For 9 crystals of space group P4/nmm, the table gives the density of states near the Fermi level and maximum atomic spin moment. The values come from calculations with r2SCAN, carried out in the unnamed code. No calculation enters the mean atomic mass. It is derived from the formula of each crystal.

| crystal | DOS within 0.2 eV of the Fermi level (states/eV per atom) | mean atomic mass (u) | max. spin moment of an atom (μB) |
|---|---|---|---|
| DyTiSi | 2.44 | 79.48 | 4.92 |
| DyPt2Si2 | 1.51 | 121.77 | 4.67 |
| TbCuAs2 | 1.22 | 93.08 | 5.99 |
| ZrRuN | 0.62 | 68.77 | 0.51 |
| NaMnP | 0.55 | 36.30 | 2.41 |
| NiRuGe | 0.52 | 77.46 | 1.18 |
| CaMnPF | 0.44 | 36.25 | 3.35 |
| LaVBN | 0.44 | 53.67 | 0.79 |
| SrMnPF | 0.41 | 48.13 | 3.68 |

The density of states near the Fermi level is highest for DyTiSi (2.44 states/eV per atom). It is lowest for SrMnPF (0.41 states/eV per atom). The mean atomic mass broadly follows the density of states near the Fermi level. The tendency does not hold for NaMnP and LaVBN. Although the density of states near the Fermi level is higher for NaMnP, at 0.55 states/eV per atom compared with 0.44 states/eV per atom, its mean atomic mass of 36.30 u is lower than the 53.67 u of LaVBN.